For this exercise I calculated the band gaps of 9 crystals of space group P2/m with HSE06, running VASP, and collected the results in the table below. I took crystal structures that had already been relaxed with PBE. Unlike the other columns, the mean atomic mass needs no calculation beyond the formula. Calculations of this kind do not tell us whether all of these crystals can be made, and some of them exist only on paper.

```
crystal   mean atomic mass (u)  band gap (eV)
AlAgB4C4                    23           0.69
YSc2InN4                    44           1.89
ZnGaS2Cl                    47           1.83
Si3Ge                       39           0.81
RuOsAs4                     98           1.20
Cs5RbBr6                   102           5.35
Si5Ge                       36           1.15
Cs5RbI6                    126           4.60
Sc7InN8                     34           1.43
```

No crystal in the table has a band gap above that of Cs5RbBr6 (5.35 eV) or below that of AlAgB4C4 (0.69 eV). A higher mean atomic mass tends to come with a larger band gap here, although the pattern is not strict. There are exceptions, such as Si3Ge and Sc7InN8: Si3Ge has the higher mean atomic mass (39 u against 34 u), yet its band gap is smaller (0.81 eV against 1.43 eV).